For 7 point defects in crystals that contain zirconium, the table gives the maximum atomic spin moment and gap between filled and empty levels as calculated with HSEsol in the unnamed plane-wave code. All structures here are relaxed beforehand with PBEsol.

```json
[
  {"crystal": "ZrHfTiGeO8", "crystal structure": "I-4", "defect": "Nb-doped, cell of 48 atoms", "max. spin moment of an atom (μB)": 0.6, "gap between filled and empty levels (eV)": 1.89},
  {"crystal": "Zr3HfO8", "crystal structure": "I-42m", "defect": "Nb-doped, cell of 24 atoms", "max. spin moment of an atom (μB)": 0.5, "gap between filled and empty levels (eV)": 1.78},
  {"crystal": "ZrTiO4", "crystal structure": "Pmc2_1", "defect": "Cl-doped, cell of 24 atoms", "max. spin moment of an atom (μB)": 0.3, "gap between filled and empty levels (eV)": 1.27},
  {"crystal": "ZrTiPb2O6", "crystal structure": "Pmm2", "defect": "Ti-on-Pb antisite, cell of 30 atoms", "max. spin moment of an atom (μB)": 0.8, "gap between filled and empty levels (eV)": 1.19},
  {"crystal": "ZrHf2TiO8", "crystal structure": "P-42m", "defect": "La-doped, cell of 48 atoms", "max. spin moment of an atom (μB)": 0.1, "gap between filled and empty levels (eV)": 0.00},
  {"crystal": "Zr2AuIrSn2", "crystal structure": "R3m", "defect": "Fe-doped, cell of 24 atoms", "max. spin moment of an atom (μB)": 2.1, "gap between filled and empty levels (eV)": 0.00},
  {"crystal": "Sr2ZrHfO6", "crystal structure": "I4/m", "defect": "N-doped, cell of 40 atoms", "max. spin moment of an atom (μB)": 0.6, "gap between filled and empty levels (eV)": 0.00}
]
```

Knowing the maximum atomic spin moment of a crystal in this table tells us little about its gap between filled and empty levels.